# Density and volume per atom of crystals of two elements

The density and volume per atom shown here for 13 crystals of two elements were not measured but calculated, with r2SCAN+D3(BJ) as implemented in the unnamed plane-wave code.

```json
[
  {"crystal": "Th3Y", "structure": "Cu3Au type", "density (g/cm³)": 10.259, "volume per atom (Å³)": 31.77},
  {"crystal": "ZrTe2", "structure": "Cmce", "density (g/cm³)": 6.006, "volume per atom (Å³)": 31.93},
  {"crystal": "TeSe", "structure": "P2", "density (g/cm³)": 5.531, "volume per atom (Å³)": 31.01},
  {"crystal": "BiI", "structure": "zinc blende", "density (g/cm³)": 5.389, "volume per atom (Å³)": 51.75},
  {"crystal": "AgBr", "structure": "zinc blende", "density (g/cm³)": 5.234, "volume per atom (Å³)": 29.79},
  {"crystal": "CrO2", "structure": "R3m", "density (g/cm³)": 4.897, "volume per atom (Å³)": 9.49},
  {"crystal": "TiSi2", "structure": "Immm", "density (g/cm³)": 4.220, "volume per atom (Å³)": 13.65},
  {"crystal": "Si2Sn", "structure": "Cm", "density (g/cm³)": 3.983, "volume per atom (Å³)": 24.30},
  {"crystal": "ZrS2", "structure": "CdI2 type", "density (g/cm³)": 3.782, "volume per atom (Å³)": 22.73},
  {"crystal": "VS2", "structure": "rutile", "density (g/cm³)": 3.733, "volume per atom (Å³)": 17.06},
  {"crystal": "SiO2", "structure": "P4_12_12", "density (g/cm³)": 2.442, "volume per atom (Å³)": 13.62},
  {"crystal": "SiO2", "structure": "P6_322", "density (g/cm³)": 2.161, "volume per atom (Å³)": 15.39},
  {"crystal": "SiO2", "structure": "P6_3/mmc", "density (g/cm³)": 1.976, "volume per atom (Å³)": 16.83}
]
```

Among these crystals, CrO2 had the smallest volume per atom (9.49 Å³) and BiI the largest (51.75 Å³). A tendency was apparent for the volume per atom to be larger in crystals whose density was higher. A comparison of CrO2 and VS2 gave a contrary result: CrO2 had a higher density (4.897 g/cm³, against 3.733 g/cm³ for VS2), but its volume per atom was smaller (9.49 Å³, against 17.06 Å³). In these calculations density followed from two quantities, the mean atomic mass and the volume per atom. Dividing the first, in u, by the second, in Å³, and multiplying by 1.6605 yielded g/cm³. Separating the 4 crystals that contain oxygen from the others gave a mean volume per atom of 13.83 Å³ for the former and 28.22 Å³ for the latter.